## Crystals of space group P3m1: elastic constant C13, mean nearest-neighbour distance, elastic constant C11 and elastic constant C33

The table covers 12 crystals of space group P3m1. Each row gives the elastic constant C13, mean nearest-neighbour distance, elastic constant C11 and elastic constant C33 as calculated with SevenNet-l3i5 in SevenNet 0.13.0.

<table>
<tr><th>crystal</th><th>C13 (GPa)</th><th>mean nearest-neighbour distance (Å)</th><th>C11 (GPa)</th><th>C33 (GPa)</th></tr>
<tr><td>HfSi2C3</td><td>64.32</td><td>1.8124</td><td>291.8</td><td>269</td></tr>
<tr><td>CdSiN2</td><td>93.57</td><td>1.8428</td><td>198.6</td><td>320</td></tr>
<tr><td>Ti2TaMoCN3</td><td>132.31</td><td>2.1784</td><td>381.4</td><td>581</td></tr>
<tr><td>TaNbC</td><td>176.09</td><td>2.2019</td><td>352.4</td><td>438</td></tr>
<tr><td>Ce2LuYO6</td><td>80.35</td><td>2.3028</td><td>200.4</td><td>134</td></tr>
<tr><td>Al2InP3</td><td>35.41</td><td>2.4059</td><td>120.7</td><td>148</td></tr>
<tr><td>Si3GeSn2</td><td>38.61</td><td>2.4946</td><td>103.8</td><td>95</td></tr>
<tr><td>Al3CuIr</td><td>99.56</td><td>2.4949</td><td>199.8</td><td>283</td></tr>
<tr><td>Co2RhRu</td><td>182.79</td><td>2.5088</td><td>341.9</td><td>427</td></tr>
<tr><td>AlGa3Sb3P</td><td>28.74</td><td>2.5602</td><td>69.6</td><td>86</td></tr>
<tr><td>ScCuTe2</td><td>42.70</td><td>2.6660</td><td>85.3</td><td>79</td></tr>
<tr><td>Cd4TeSe3</td><td>27.89</td><td>2.7082</td><td>56.9</td><td>67</td></tr>
</table>

HfSi2C3 sits at the low end with a mean nearest-neighbour distance of 1.8124 Å, and Cd4TeSe3 at the high end with 2.7082 Å. There is a tendency for the elastic constant C11 to be lower where the mean nearest-neighbour distance is larger. The trend breaks for Co2RhRu and CdSiN2. Although Co2RhRu has the larger mean nearest-neighbour distance of the two (2.5088 Å and 1.8428 Å), its elastic constant C11 is higher, at 341.9 GPa against 198.6 GPa. The comparison of Ti2TaMoCN3 with HfSi2C3 likewise goes against the trend. The mean nearest-neighbour distance of Ti2TaMoCN3 is larger (2.1784 Å vs. 1.8124 Å), yet the elastic constant C11 of Ti2TaMoCN3 is higher (381.4 GPa vs. 291.8 GPa). Al3CuIr and Co2RhRu have nearly the same mean nearest-neighbour distance (2.4949 Å and 2.5088 Å), but clearly different elastic constants C11: 199.8 GPa and 341.9 GPa.